Take 7 crystals of space group P6/mmm that contain bismuth. Their volume per atom and lattice parameter c were worked out with PBE in GPAW 26.7.0, and that is what the table shows.

```
crystal  volume per atom (Å³)  c (Å)
Zn2Bi                   21.92  3.939
Ag2Bi                   22.75  3.230
Mg2Bi                   26.23  3.461
AgBi2                   28.75  3.226
In2Bi                   29.55  3.273
Pb2Bi                   31.82  3.442
BaBi2                   40.04  4.710
```

If you run down the column, BaBi2 has the largest lattice parameter c at 4.710 Å, and AgBi2 has the smallest at 3.226 Å. In this table the lattice parameter c and the volume per atom don't show any clear relation to each other.